Calculated band gaps for crystals of space group Pm that contain oxygen

The table lists the band gaps of 19 crystals of space group Pm that contain oxygen, calculated with PBE in VASP 6.6.1. Before these calculations, the structures had been relaxed with another method, PBEsol. Mean atomic masses come straight from the formula, not from the calculations. Usually, the band gaps calculated with PBE fall below the measured ones.

```
crystal       band gap (eV)  mean atomic mass (u)
LaLuY2O6               4.07                    59
La2LuYO6               4.04                    64
BaCaHf2O6              3.53                    63
La2LuAlO6              3.38                    58
Zr2HfSiO8              2.83                    43
Li4Cd2SiGeO8           2.76                    30
WSiO5                  2.61                    42
Si2GeSnO8              2.37                    31
Ta3NbO10               2.07                    57
TaNbO5                 1.77                    51
ZnBe2CdO4              1.51                    32
Li4Hg2SiGeO8           1.47                    41
MgZn3O4                1.33                    36
TaVO5                  0.87                    45
ZrWO5                  0.77                    51
HfMoO5                 0.62                    51
CdCu3O4                0.00                    46
Ba2VBiO6               0.00                    63
BaCaRu2O6              0.00                    48
```

No clear connection between mean atomic mass and band gap appears among the crystals listed. Take La2LuYO6 (mean atomic mass 64 u, band gap 4.04 eV) and Ba2VBiO6 (mean atomic mass 63 u, band gap 0.00 eV): nearly the same mean atomic mass, but clearly different band gap.